Computed density of states near the Fermi level and distance to the site's neighbours for a set of point defects in crystals that contain titanium

This table summarises the density of states near the Fermi level and distance to the site's neighbours of 14 point defects in crystals that contain titanium. Each value comes from a PBEsol calculation run in Quantum ESPRESSO 7.5.

| crystal | crystal structure | defect | DOS within 0.4 eV of the Fermi level (states/eV per atom) | mean distance to neighbours (Å) |
|---|---|---|---|---|
| TiN | rock salt | C-doped, cell of 32 atoms | 0.401 | 2.09 |
| ZrHfTiN3 | P3m1 | W-doped, cell of 24 atoms | 0.338 | 2.19 |
| Ti2CN | R-3m | S-doped, cell of 28 atoms | 0.331 | 2.31 |
| TiIrO4 | Cmmm | Cl-doped, cell of 24 atoms | 0.342 | 2.34 |
| TiVBe4 | F-43m | 12.5% Zr | 0.637 | 2.68 |
| TiWCS | P-6m2 | Br-doped, cell of 32 atoms | 0.442 | 2.75 |
| Ti3NbSi2Ge2 | Pmmm | 12.5% Al | 0.618 | 2.76 |
| TiAu2 | I4/mmm | V-doped, cell of 27 atoms | 0.710 | 2.80 |
| TiTaSi4 | P2_1/m | 12.5% Bi | 0.472 | 2.88 |
| Ti2AlN | P6_3/mmc | 12.5% Zn | 0.448 | 2.89 |
| HfTiGe2 | Pmma | 25% Zr | 0.534 | 2.92 |
| Ti3Pd5 | P4/mmm | Mg-doped, cell of 32 atoms | 0.783 | 2.92 |
| Ti3Pb | P6_3/mmc | 16.7% Mg, +1.2% biaxial strain in the (0001) plane | 1.270 | 2.94 |
| Ti3InC | Pm-3m | 25% Mg | 0.665 | 2.98 |

- Of the crystals listed, Ti3Pb with 16.7% Mg has the highest density of states near the Fermi level (1.270 states/eV per atom) and S-doped Ti2CN the lowest (0.331 states/eV per atom).
- Sorting the table by density of states near the Fermi level shows the distance to the site's neighbours generally increasing as well, with some exceptions.
- TiVBe4 with 12.5% Zr and Ti2AlN with 12.5% Zn go against this tendency. TiVBe4 with 12.5% Zr has the higher density of states near the Fermi level (0.637 states/eV per atom against 0.448 states/eV per atom), yet its distance to the site's neighbours is smaller (2.68 Å against 2.89 Å).
- Averaged over the 4 crystals that contain nitrogen, the density of states near the Fermi level is 0.380 states/eV per atom. The remaining crystals average 0.647 states/eV per atom.